We calculated the densities of states near the Fermi level of 10 crystals of space group I4/mmm with PBEsol in GPAW 26.7.0, and the results are listed below. All calculations start from crystal structures relaxed with PBE. We did not calculate the mean atomic mass. It is simply worked out from the chemical formula.

```
crystal   DOS within 0.2 eV of the Fermi level (states/eV per atom)  mean atomic mass (u)
MgFe2B2                                                       0.459                    32
LaNi2B2C                                                      0.387                    48
Al2Cd                                                         0.376                    55
YGa2Ni2C                                                      0.465                    60
Si2Sb2O                                                       0.338                    63
HfAl3                                                         0.298                    65
Zr2HfC3                                                       0.146                    66
SrAg2As2                                                      0.379                    91
LaPt2B2C                                                      0.377                    94
Mn2Au                                                         0.718                   102
```

- The density of states near the Fermi level ranges from 0.146 states/eV per atom for Zr2HfC3 up to 0.718 states/eV per atom for Mn2Au.
- Sorting by density of states near the Fermi level leaves the mean atomic mass scattered without a clear pattern.
- The density of states near the Fermi level of Al2Cd, 0.376 states/eV per atom, is very close to that of SrAg2As2, 0.379 states/eV per atom. Their mean atomic mass is not: 55 u for Al2Cd and 91 u for SrAg2As2.